**Crystals that contain oxygen: band gaps**

The table lists band gaps for 6 crystals that contain oxygen, calculated with PBE0 in VASP 6.6.1. All crystals were first relaxed with PBEsol, and the calculations were then performed on the relaxed structures. The mean atomic mass in the table comes from the formula of each crystal rather than from the calculations. It should be kept in mind that these calculations say nothing about whether each crystal can actually be made. Some of them are known only on paper.

| crystal | structure | band gap (eV) | mean atomic mass (u) |
|---|---|---|---|
| Ba2TaBiO6 | Pmm2 | 3.62 | 76.1 |
| TaSbO4 | Cmmm | 2.46 | 61.1 |
| Na2HgGeO4 | Pmm2 | 1.65 | 47.9 |
| MgZn2O3 | Cm | 3.74 | 33.8 |
| Ca2ZrTiO6 | P4/mmm | 4.76 | 31.5 |
| Mg2TiGeO6 | R3 | 5.78 | 26.5 |

There is a general tendency for a higher mean atomic mass to go with a smaller band gap. The tendency does not hold for Ba2TaBiO6 and Na2HgGeO4. Although the mean atomic mass of Ba2TaBiO6 is higher (76.1 u compared with 47.9 u), its band gap of 3.62 eV is larger than the 1.65 eV of Na2HgGeO4. In band gap, the table spans from Na2HgGeO4, at 1.65 eV, up to Mg2TiGeO6, at 5.78 eV.